The table lists the maximum atomic spin moment and density of states near the Fermi level of 18 crystals that contain tellurium. All values were calculated with LDA in SIESTA 5.4.2. All structures had been relaxed with PBE+D3(BJ) first. That is a different method from the one used here.

```
crystal,structure,max. spin moment of an atom (μB),DOS within 0.2 eV of the Fermi level (states/eV per atom)
VMn2SbTe5,P3m1,4.132,0.694
VSnTe4,P3m1,1.757,0.775
HfVPtTe6,P3m1,1.621,0.506
VPtTe4,P2/m,1.585,0.661
VPtTe4,C2/m,1.482,0.603
VBiTe4,P2/m,1.039,0.627
VBiTe4,P-6m2,0.913,0.630
VAlTe4,P2/m,0.902,0.624
VSbTe4,P-6m2,0.879,0.561
VWTe2Se2,P3m1,0.830,0.334
VSnTe2S2,P-6m2,0.720,0.434
VTeSe,P3m1,0.689,0.675
VMoTeS3,P3m1,0.443,0.493
VMoTe2S2,P-6m2,0.430,0.682
VWTe2S2,P-6m2,0.413,0.671
V2TeSeS2,P3m1,0.396,0.838
ReMoTeS3,P3m1,0.000,0.492
ReWTeS3,P3m1,0.000,0.467
```

The density of states near the Fermi level ranges from 0.334 states/eV per atom for VWTe2Se2 to 0.838 states/eV per atom for V2TeSeS2. In this table, the density of states near the Fermi level does not follow the maximum atomic spin moment in any clear way. Among the crystals, 3 contain tungsten. On average, their density of states near the Fermi level is 0.491 states/eV per atom. The remaining crystals average 0.620 states/eV per atom.